The table below lists the elastic constant C12, elastic constant C33 and shear modulus of 8 crystals that contain platinum, all calculated with r2SCAN in the unnamed plane-wave code.

```
crystal          C12 (GPa)  C33 (GPa)  shear modulus (GPa)
Ta2Pt (I4/mcm)      211.54     509.03               113.24
CrPt4 (I4/m)        181.46     302.41                70.76
Pt4GeTe5 (R-3m)      66.78     135.67                43.57
In2Pt (I4/mcm)       86.57     193.30                36.87
LaPtSb (P-6m2)      130.91     117.67                30.79
AgPt (P4/mmm)        95.98     208.26                44.54
TaPt4 (I4/m)        203.77     373.96                96.26
TiAlPt2 (P4mm)      181.06     307.47                52.44
```

The shear modulus and the elastic constant C12 follow each other fairly well. A higher shear modulus usually means a higher elastic constant C12. Compare Pt4GeTe5 with LaPtSb: the shear modulus is higher for Pt4GeTe5 (43.57 GPa against 30.79 GPa), while the elastic constant C12 is lower (66.78 GPa against 130.91 GPa). Ta2Pt stands out with the highest elastic constant C12 in the table (211.54 GPa), and Pt4GeTe5 has the lowest elastic constant C12 (66.78 GPa).